Calculated bulk modulus and lattice parameter a of crystals of space group P31m that contain sulfur

The data set covers 11 crystals of space group P31m that contain sulfur. For each of them the bulk modulus and lattice parameter a were calculated in UPET 0.3.1 with PET-MAD-S 1.6, and the results are listed in the table.

```
crystal          bulk modulus (GPa)  a (Å)
Zn6Te3Se2S                       54   7.14
Mg3Cd3TeSe2S3                    51   7.35
Mg3Cd3Te2SeS3                    48   7.44
Mg3Zn3Cd4Hg2S12                  61   6.98
Mg3TeS2                          49   7.27
GaIn2Cu3Se3S3                    64   6.87
Mg3Zn3CdHg5S12                   60   7.00
Mg3Zn6Cd3Se11S                   53   7.12
Mg6SeS5                          56   7.03
Zn6Te3SeS2                       56   7.09
Ga2InCu3Se3S3                    67   6.79
```

The lattice parameter a is largest for Mg3Cd3Te2SeS3, with 7.44 Å, and smallest for Ga2InCu3Se3S3, with 6.79 Å. As a rule, though not without exceptions, the crystals whose lattice parameter a is larger are those whose bulk modulus is lower. Set against Mg3Zn6Cd3Se11S, Zn6Te3Se2S breaks the pattern: with 7.14 Å its lattice parameter a is larger than the 7.12 Å of Mg3Zn6Cd3Se11S, but with 54 GPa its bulk modulus is higher than the 53 GPa of Mg3Zn6Cd3Se11S. Averaged over the 5 crystals that contain tellurium, the lattice parameter a is 7.26 Å. For the remaining crystals the mean is 6.96 Å.